## Calculated volume per atom and formation energy of crystals that contain aluminium

Listed here are 13 crystals that contain aluminium together with their volume per atom and formation energy, as calculated in ABINIT 10.8.3 at the PBEsol level.

```
crystal	structure	volume per atom (Å³)	formation energy (eV/atom)
YAlO3	R-3	11.2	-3.26
HfAl2MoO8	Cm	11.9	-2.78
Al6MoO12	R-3	9.0	-2.75
ScAlInN3	C2/m	10.7	-1.02
Al2HgS4	I-4	22.2	-0.85
Al4SeS3	Pm	23.5	-0.75
TiNbAlC	P-3m1	14.0	-0.68
AlPS4	I-4	22.0	-0.58
AlGa3Se6	R3	21.0	-0.52
VAlSe4	I-4	25.1	-0.50
VAlFe2	Heusler	11.2	-0.47
Ta3AlC4	Cmmm	10.6	-0.43
AlCuAu	half-Heusler	16.3	-0.10
```

In terms of formation energy, AlCuAu comes top with −0.10 eV/atom and YAlO3 bottom with −3.26 eV/atom. The formation energy shows no obvious dependence on the volume per atom across the table.

These calculations say nothing about whether every crystal listed can be made, and some of them exist only on paper.